In this exercise we examine 11 point defects in crystals that contain sulfur. The table reports their change in volume per atom and maximum gap near the Fermi level, each calculated with vdW-DF-cx as implemented in SIESTA.

| crystal | crystal structure | defect | change in volume (%) | max. gap near the Fermi level (eV) |
|---|---|---|---|---|
| Li3NbS4 | P-43m | 16.7% Ga | 5.60 | 1.8 |
| Mg4TeSeS2 | P3m1 | 12.5% As, −2% biaxial strain in the (0001) plane | 0.70 | 1.7 |
| Zn2SeS | P3m1 | 5.56% Al | 1.63 | 1.3 |
| CdS | wurtzite | Br-doped, cell of 36 atoms | 2.43 | 1.2 |
| Zn4CdSe2S3 | R3m | As-doped, cell of 30 atoms | -0.26 | 1.1 |
| Al3GaS6 | R3 | 16.7% P | 2.10 | 1.1 |
| HfS2 | CdI2 type | Cl-doped, cell of 27 atoms | -0.23 | 0.9 |
| ScZrAgS4 | Imma | Cl-doped, cell of 28 atoms | 0.24 | 0.6 |
| GaInS2 | P-6m2 | 25% Cd | -1.19 | 0.6 |
| HfSeS | P3m1 | 11.1% Ga, +1% biaxial strain in the (0001) plane | -0.74 | 0.4 |
| In2SeS | R3m | As-doped, cell of 28 atoms | 0.49 | 0.2 |

On the whole, crystals with a larger change in volume per atom also have a larger maximum gap near the Fermi level. The tendency does not hold in every case. Compare As-doped In2SeS and As-doped Zn4CdSe2S3: the former has the larger change in volume per atom (0.49 % against -0.26 %), but its maximum gap near the Fermi level is smaller (0.2 eV against 1.1 eV). A further exception should be recorded. Of Br-doped CdS and Mg4TeSeS2 with 12.5% As, it is Br-doped CdS that has the larger change in volume per atom (2.43 %, compared with 0.70 % for Mg4TeSeS2 with 12.5% As). Nevertheless, its maximum gap near the Fermi level is smaller, with 1.2 eV for Br-doped CdS and 1.7 eV for Mg4TeSeS2 with 12.5% As. The change in volume per atom ranges from -1.19 % for GaInS2 with 25% Cd to 5.60 % for Li3NbS4 with 16.7% Ga.